Crystals that contain vanadium and their Drude plasma energy, phonon-limited resistivity at 300 K, mean nearest-neighbour distance and product of resistivity and mean free path

What follows is a table of 12 crystals that contain vanadium with their Drude plasma energy, phonon-limited resistivity at 300 K, mean nearest-neighbour distance and product of resistivity and mean free path. None of the values is measured. All were calculated at the PBEsol level using the unnamed code.

```
crystal  structure  Drude plasma energy (eV)  resistivity from phonons at 300 K (μΩ cm)  mean nearest-neighbour distance (Å)  resistivity × mean free path (×10⁻¹⁶ Ω m²)
V3W          Fm-3m                       8.0                                         12                                 2.60                                         4.1
NbVMo2       F-43m                       7.7                                          6                                 2.70                                         6.3
VW           Fd-3m                       7.4                                          7                                 2.65                                         5.8
VW            Cmmm                       7.3                                          7                                 2.62                                         5.9
VMoC2        P-3m1                       5.0                                         34                                 2.12                                         7.3
V3Pd2       I4/mmm                       4.6                                         22                                 2.55                                         9.5
Ti2VC3      I4/mmm                       4.5                                         30                                 2.09                                        11.6
VW2CN2        Amm2                       4.4                                         17                                 2.13                                        11.9
VNi3        I4/mmm                       3.9                                         14                                 2.46                                        11.7
V3WSi2        Fmm2                       3.6                                         65                                 2.45                                        10.0
V3CN2         Amm2                       3.3                                         23                                 1.92                                        16.9
VP       NiAs type                       3.2                                         31                                 2.37                                        14.5
```

No crystal in the table exceeds V3W in Drude plasma energy, which reaches 8.0 eV there, and none falls below VP, at 3.2 eV. The Drude plasma energy and the product of resistivity and mean free path tend to run against each other. Where the Drude plasma energy is higher, the product of resistivity and mean free path is mostly smaller. VW2CN2 does not fit this tendency: its Drude plasma energy is higher than that of V3WSi2 (4.4 eV against 3.6 eV), yet its product of resistivity and mean free path is larger (11.9 ×10⁻¹⁶ Ω m² against 10.0 ×10⁻¹⁶ Ω m²).